## Computed maximum atomic spin moment and density of states near the Fermi level for films that contain manganese

Listed below are the maximum atomic spin moment and density of states near the Fermi level of 8 films that contain manganese, as calculated with LDA (VWN) in FLEUR. Before these calculations, the crystal structures had been relaxed with PBEsol.

| crystal | crystal structure | film | max. spin moment of an atom (μB) | DOS within 0.2 eV of the Fermi level (states/eV per atom) |
|---|---|---|---|---|
| MnRh2Re(110) | – | 8 Å, Re at the surface | 2.54 | 1.34 |
| MnFeNi2(001) | – | 9 Å, Mn at the surface | 3.13 | 1.17 |
| MnRh(110) | – | 8 Å, Mn at the surface | 3.55 | 1.12 |
| NbMnP(010) | Pnma | 7.1 Å | 2.49 | 0.95 |
| MnZn(110) | CsCl type | 10.4 Å | 3.22 | 0.85 |
| Li2Mn(0001) | – | 15 Å, Mn at the surface | 4.00 | 0.78 |
| MnS(001) | rock salt | 14.9 Å | 3.88 | 0.65 |
| MnPd(110) | CsCl type | 8.7 Å | 3.97 | 0.57 |

Of all entries, Li2Mn(0001) has the largest maximum atomic spin moment (4.00 μB) and NbMnP(010) the smallest (2.49 μB). A larger maximum atomic spin moment usually comes with a lower density of states near the Fermi level in this table, with some exceptions. One exception is MnFeNi2(001): its maximum atomic spin moment is larger than that of NbMnP(010) (3.13 μB against 2.49 μB), yet its density of states near the Fermi level is higher, at 1.17 states/eV per atom against 0.95 states/eV per atom.